## Point defects in crystals that contain indium compared by change in volume per atom and distance to the site's neighbours

We calculated the change in volume per atom and distance to the site's neighbours of 14 point defects in crystals that contain indium with PBEsol, using the unnamed code, and collected the results in the table below.

| crystal | crystal structure | defect | change in volume (%) | mean distance to neighbours (Å) |
|---|---|---|---|---|
| GaInO3 | Cm | Si-doped, cell of 30 atoms | -1.85 | 1.8297 |
| InCu3O2 | R-3m | Zn-doped, cell of 24 atoms | -0.48 | 1.9740 |
| ScInCdO4 | R3m | F-doped, cell of 28 atoms | 1.24 | 2.0695 |
| Sc4Al2GaInN8 | P2/m | Ge-doped, cell of 32 atoms | 1.25 | 2.1488 |
| In2CS | P3m1 | 5.56% Sn, +1% biaxial strain in the (0001) plane | 0.27 | 2.1530 |
| In2FeS4 | spinel | P-doped, cell of 28 atoms | 0.26 | 2.2596 |
| InAgSe2 | I-42d | Ga-doped, cell of 40 atoms | -1.11 | 2.4393 |
| InCuSe2 | I-42d | 25% Ti | -2.14 | 2.4689 |
| AlIn3Sb3N | R3m | Se-doped, +1.2% biaxial strain in the (0001) plane, cell of 32 atoms | 2.33 | 2.5445 |
| In3CuAs2Te2 | P-4m2 | Mn-doped, cell of 32 atoms | 1.59 | 2.6628 |
| In3Ag | P6_3/mmc | Ni-doped, cell of 24 atoms | -2.19 | 2.7756 |
| InAs | zinc blende | Cl-doped, cell of 32 atoms | 2.32 | 2.8451 |
| InAgS2 | Pna2_1 | Br-doped, cell of 32 atoms | 2.54 | 2.8521 |
| In4CuAg | I422 | 6.25% Ge | -0.98 | 3.2302 |

Looking at the change in volume per atom, Br-doped InAgS2 comes out on top with 2.54 %, and Ni-doped In3Ag comes last with -2.19 %. The change in volume per atom does not follow the distance to the site's neighbours in any obvious way here.